The shear modulus and elastic constant C11 in this table were calculated for 10 crystals of the Cu3Au type with PBEsol. The calculations were run in CP2K 2026.2.

```
crystal,shear modulus (GPa),C11 (GPa)
TiNi3,111,328.8
TaPt3,89,417.3
NbPt3,97,398.7
TiAl3,73,191.9
CaIn3,23,67.2
TiPd3,104,312.3
AlNi3,95,269.0
InCd3,6,80.2
AlPd3,66,238.7
Cd3Mo,51,158.7
```

In general, the shear modulus tends to be higher where the elastic constant C11 is higher, though not in every case. For TaPt3 (elastic constant C11 417.3 GPa, shear modulus 89 GPa) and TiPd3 (elastic constant C11 312.3 GPa, shear modulus 104 GPa), the tendency fails: the higher elastic constant C11 belongs to TaPt3, yet its shear modulus is lower. Of all entries, InCd3 has the lowest shear modulus at 6 GPa, and TiNi3 the highest at 111 GPa.